**Computed electron–phonon coupling constant, Drude plasma energy, mean nearest-neighbour distance and phonon-limited resistivity at 300 K for a set of crystals that contain tantalum**

Listed below are 13 crystals that contain tantalum together with their electron–phonon coupling constant, Drude plasma energy, mean nearest-neighbour distance and phonon-limited resistivity at 300 K, as calculated with r2SCAN in the unnamed code.

| crystal | electron–phonon coupling λ | Drude plasma energy (eV) | mean nearest-neighbour distance (Å) | resistivity from phonons at 300 K (μΩ cm) |
|---|---|---|---|---|
| Ta2Al3Pt (R-3m) | 0.25 | 4.00 | 2.645 | 19 |
| Ta3In (P4/mmm) | 0.34 | 3.91 | 2.868 | 28 |
| Ta2P3 (P-6m2) | 0.94 | 3.17 | 2.367 | 105 |
| TaAl3Rh2 (P4mm) | 0.35 | 2.62 | 2.566 | 47 |
| TaMo3 (P4/mmm) | 0.25 | 7.46 | 2.747 | 5 |
| TiTaSi4 (F222) | 0.22 | 4.35 | 2.533 | 12 |
| TiTaRu2 (Heusler) | 0.73 | 4.97 | 2.695 | 34 |
| TaVN2 (P-6m2) | 0.21 | 2.73 | 2.124 | 27 |
| TaN (P-62m) | 0.11 | 3.25 | 2.081 | 11 |
| Ti2TaC3 (Immm) | 0.46 | 5.70 | 2.177 | 16 |
| TiTaW2 (P4mm) | 0.82 | 6.38 | 2.746 | 21 |
| Ta3NbN2 (P3m1) | 0.61 | 6.07 | 2.172 | 19 |
| TiTaCN (Pmm2) | 1.13 | 3.79 | 2.197 | 84 |

The electron–phonon coupling constant is largest for TiTaCN (1.13) and smallest for TaN (0.11). Crystals with a higher phonon-limited resistivity at 300 K mostly show a larger electron–phonon coupling constant too, even if a few do not follow this pattern. A counterexample is provided by TaAl3Rh2 and TiTaW2. With a phonon-limited resistivity at 300 K of 47 μΩ cm, TaAl3Rh2 lies above TiTaW2 at 21 μΩ cm, but its electron–phonon coupling constant, at 0.35, is smaller than the 0.82 found for TiTaW2. Likewise, TaVN2 and Ti2TaC3 do not follow the general pattern: the phonon-limited resistivity at 300 K is higher for TaVN2 (27 μΩ cm) than for Ti2TaC3 (16 μΩ cm), while the electron–phonon coupling constant is smaller for TaVN2 (0.21) than for Ti2TaC3 (0.46).